# Calculated maximum gap near the Fermi level and maximum atomic spin moment of point defects in crystals that contain oxygen

We calculated the maximum gap near the Fermi level and maximum atomic spin moment of 7 point defects in crystals that contain oxygen with r2SCAN in VASP. The table collects the results.

```
crystal,crystal structure,defect,max. gap near the Fermi level (eV),max. spin moment of an atom (μB)
MgCr2O4,spinel,"Cr-on-Mg antisite, cell of 28 atoms",0.65,3.6
SnPb3O6,R-3,8.33% In,1.31,0.0
KNbO3,P4mm,"K vacancy, cell of 29 atoms",1.92,0.1
Y2Zr2O7,Fd-3m,"Zr vacancy, cell of 43 atoms",2.12,0.6
MgZnO2,Cm,"Mg vacancy (site 1 of 3), cell of 35 atoms",2.36,0.3
LuYTa2O8,C2,"Ta interstitial, cell of 25 atoms",2.69,0.3
Ba4Zr3O10,I4/mmm,"Cs-doped, cell of 34 atoms",3.44,0.3
```

Across the table, the maximum gap near the Fermi level gives no clear indication of the maximum atomic spin moment. Among these crystals, Cs-doped Ba4Zr3O10 has the largest maximum gap near the Fermi level, at 3.44 eV, and the Cr-on-Mg antisite in MgCr2O4 the smallest maximum gap near the Fermi level, at 0.65 eV.